# Calculated maximum zone-centre phonon frequency without LO shift and density of crystals that contain phosphorus

The following table holds calculated maximum zone-centre phonon frequency without LO shift and density for 14 crystals that contain phosphorus. The calculations used PBE+D3(BJ) and were run in CP2K 2026.2.

| crystal | max. phonon at Γ, no LO shift (cm⁻¹) | density (g/cm³) |
|---|---|---|
| Al2PN (R3m) | 648.3 | 2.8 |
| Al2B2AsPN2 (P-6m2) | 1003.1 | 3.0 |
| Al2AsP (P-4m2) | 421.8 | 3.1 |
| Al2AsP (P3m1) | 422.1 | 3.1 |
| GaAlP2 (P-4m2) | 442.3 | 3.2 |
| Al4As3P (Cm) | 418.3 | 3.4 |
| AlB2SbP2 (P3m1) | 717.0 | 3.9 |
| GaInP2 (R3m) | 354.2 | 4.4 |
| GaIn2AsP2 (Imm2) | 357.1 | 4.9 |
| GaInAsP (R3m) | 320.5 | 4.9 |
| In3SbP2 (Imm2) | 316.7 | 5.1 |
| In2AsP (R3m) | 303.1 | 5.1 |
| In2AsP (Pmn2_1) | 316.4 | 5.1 |
| In4As3P (I-42m) | 302.7 | 5.3 |

The maximum zone-centre phonon frequency without LO shift ranges from 302.7 cm⁻¹ for In4As3P to 1003.1 cm⁻¹ for Al2B2AsPN2. Crystals with a higher maximum zone-centre phonon frequency without LO shift tend to have a lower density, though not without exception. AlB2SbP2 and Al2AsP (P-4m2) go against this tendency: AlB2SbP2 has the higher maximum zone-centre phonon frequency without LO shift of the two (717.0 cm⁻¹ against 421.8 cm⁻¹), yet its density, 3.9 g/cm³, is higher than that of Al2AsP (P-4m2), 3.1 g/cm³. Averaged over the 7 crystals that contain indium, the maximum zone-centre phonon frequency without LO shift is 324.4 cm⁻¹. Over the remaining crystals it is 581.8 cm⁻¹.